### Crystals that contain titanium and their calculated minimum optical phonon frequency and volume per atom

Using UPET 0.3.1 with PET-MAD-S 1.6, the minimum optical phonon frequency and volume per atom were calculated for 8 crystals that contain titanium, and the results are collected below. The mean atomic mass column follows from the formulas and is not an outcome of the calculations.

| crystal | mean atomic mass (u) | min. optical phonon at Γ (cm⁻¹) | volume per atom (Å³) |
|---|---|---|---|
| TiNbN2 (C2/m) | 42.2 | 122 | 10.15 |
| HfTiC2 (P4/mmm) | 62.6 | 205 | 11.43 |
| Ti2Mo2CN (Imm2) | 52.3 | 179 | 12.42 |
| TiSi4SnC4 (P3m1) | 32.7 | −33 | 13.21 |
| Ti3PtSi4 (P2_1/m) | 56.4 | 45 | 14.85 |
| TiNbSi2Ge2 (F222) | 57.0 | 125 | 15.12 |
| TiW (Cmmm) | 115.9 | 142 | 16.12 |
| Ti2SiGe (C222) | 49.1 | −132 | 16.34 |

Among the crystals listed, HfTiC2 has the highest minimum optical phonon frequency (205 cm⁻¹) and Ti2SiGe the lowest (−132 cm⁻¹). Minimum optical phonon frequency and mean atomic mass broadly go together in this set, with a higher minimum optical phonon frequency usually matched by a higher mean atomic mass. The tendency does not hold for Ti2Mo2CN and TiNbSi2Ge2. Although Ti2Mo2CN has a higher minimum optical phonon frequency (179 cm⁻¹, against 125 cm⁻¹ for TiNbSi2Ge2), its mean atomic mass of 52.3 u is lower than the 57.0 u of TiNbSi2Ge2. Separating the table into the 4 crystals that contain silicon and the rest gives mean values of minimum optical phonon frequency of 1 cm⁻¹ and 162 cm⁻¹, respectively.

A negative number among the phonon frequencies below stands for an imaginary frequency, which marks the structure as unstable in its present form.